Crystals that contain silicon, band gap and effective electron mass from calculation

Table contents: band gap and effective electron mass of 11 crystals that contain silicon, from PBEsol calculations performed with Quantum ESPRESSO. PBEsol generally underestimates band gaps relative to experiment.

| crystal | structure | band gap (eV) | electron mass (mₑ) |
|---|---|---|---|
| Si3Sn3N8 | R3 | 1.5 | 0.230 |
| ZrSiGeSnO8 | Imm2 | 2.0 | 0.315 |
| CaSiO3 | cubic perovskite | 3.9 | 0.382 |
| HfSi2GeO8 | C222 | 3.5 | 0.537 |
| SiO2 | Cc | 5.6 | 0.555 |
| SiO2 | P6_3/mmc | 5.5 | 0.592 |
| SrLi2SiO4 | P3_121 | 4.7 | 0.599 |
| ZrSi2O6 | C222 | 5.1 | 0.620 |
| Hf3Si3N8 | C2 | 1.8 | 0.627 |
| ZrSi2GeO8 | C2 | 4.4 | 0.685 |
| Si3SnO8 | P3 | 3.4 | 0.752 |

No clear relation between band gap and effective electron mass is apparent in this set.